Table of Fermi velocity and density for crystals that contain rhodium

The following table collects the calculated Fermi velocity and density of 11 crystals that contain rhodium. The calculations were carried out in VASP at the r2SCAN level.

\begin{tabular}{lrrr}
\hline
crystal & structure & mean Fermi velocity (×10⁵ m/s) & density (g/cm³) \\
\hline
Li2AlRh & F-43m & 8.3 & 4.50 \\
Al3Rh & P4/mmm & 7.5 & 5.14 \\
Al2CuRh & P4mm & 5.1 & 6.75 \\
RhSn & NiAs type & 8.1 & 9.68 \\
Rh2As & antifluorite & 8.1 & 10.09 \\
Rh2Sb & antifluorite & 7.3 & 10.10 \\
NbRh & P4/mmm & 6.3 & 10.40 \\
RhRu & R-3m & 6.3 & 12.40 \\
RhRu & C2/m & 4.3 & 12.40 \\
TaRh3 & Cu3Au type & 5.6 & 14.03 \\
PtRh & R-3m & 4.4 & 16.99 \\
\hline
\end{tabular}

With respect to the density, the extremes are PtRh at 16.99 g/cm³ and Li2AlRh at 4.50 g/cm³. The density and the Fermi velocity tend to move in opposite directions across the table. An exception is Rh2Sb compared with Al2CuRh. Although Rh2Sb has the higher density, 10.10 g/cm³ against 6.75 g/cm³, its Fermi velocity of 7.3 ×10⁵ m/s is higher than the 5.1 ×10⁵ m/s of Al2CuRh. The 3 crystals that contain aluminium have a mean density of 5.46 g/cm³. For the remaining crystals the mean is 12.01 g/cm³.